I calculated the density and mean nearest-neighbour distance of 17 crystals that contain copper with PET-OMAD-S in UPET and list the results in the table below. Note on the mass column: these values follow from the formulas and were not computed.

```
crystal	structure	density (g/cm³)	mean atomic mass (u)	mean nearest-neighbour distance (Å)
NaCo2CuO4	C2/m	6.0	33.5	1.933
CuO	zinc blende	6.0	39.8	1.927
CoCuSi2	Pmc2_1	6.1	44.7	2.277
Li4CuAg3S4	I-42m	4.6	45.3	2.467
AlCu	C2/m	5.5	45.3	2.446
ScCuSi	P-62m	5.0	45.5	2.541
Cu3AsP	Pmm2	6.3	59.3	2.296
Cu2BrCl	Pmc2_1	5.0	60.6	2.314
CuInS2	P3m1	5.3	60.6	2.328
AlCuSe2	Pmn2_1	4.8	62.1	2.355
VCu3Se4	I-42m	5.7	69.7	2.336
GaCuSe2	P-4m2	5.6	72.8	2.390
NbCu	CsCl type	8.8	78.2	2.677
Ba2Cu2AsP	P-6m2	6.0	84.6	2.723
Cu3Te2	P4mm	7.9	89.2	2.614
BaCuRuAs2	I-4m2	7.3	90.4	2.613
CuPt	NiAs type	14.5	129.3	2.416
```

As a rule, though not without exceptions, the crystals with a larger mean nearest-neighbour distance are also those whose mean atomic mass is higher. An exception: Li4CuAg3S4 has a larger mean nearest-neighbour distance than VCu3Se4 (2.467 Å against 2.336 Å), yet its mean atomic mass of 45.3 u is lower than the 69.7 u of VCu3Se4.

The tendency fails as well for AlCu against Cu2BrCl: the mean nearest-neighbour distance is larger for AlCu (2.446 Å vs. 2.314 Å), but the mean atomic mass of AlCu is lower (45.3 u vs. 60.6 u). In terms of mean nearest-neighbour distance, Ba2Cu2AsP (2.723 Å) and CuO (1.927 Å) mark the two ends of the set.